# Calculated band gaps of crystals of four elements

The table below lists the band gaps of 8 crystals of four elements, as calculated with SCAN0 in VASP 6.6.1. All structures used here had been relaxed beforehand, with HSE06. It should be kept in mind that the mean atomic mass depends only on the formula and is not a computed result.

| crystal | structure | band gap (eV) | mean atomic mass (u) |
|---|---|---|---|
| LaLuAl2O6 | P4/mmm | 5.75 | 46.4 |
| AlGaTeS2 | Pmm2 | 4.09 | 57.7 |
| Ca2SiSnP4 | I-4 | 2.98 | 43.9 |
| Cd2SiSnP4 | I-4 | 2.82 | 61.9 |
| CdCu2GeS4 | P1 | 2.43 | 55.0 |
| SrGe2PbO6 | Fm-3m | 2.36 | 53.6 |
| GaCd2AuS4 | I-42m | 2.23 | 77.5 |
| SiSnPb2P4 | I-4 | 1.08 | 85.6 |

A tendency can be seen in the table: where the band gap is larger, the mean atomic mass is usually lower. The trend does not hold for AlGaTeS2 and SrGe2PbO6: although AlGaTeS2 has the larger band gap of the two (4.09 eV against 2.36 eV), its mean atomic mass of 57.7 u is higher than the 53.6 u of SrGe2PbO6. Of the crystals listed, LaLuAl2O6 has the largest band gap (5.75 eV), while SiSnPb2P4 has the smallest band gap (1.08 eV).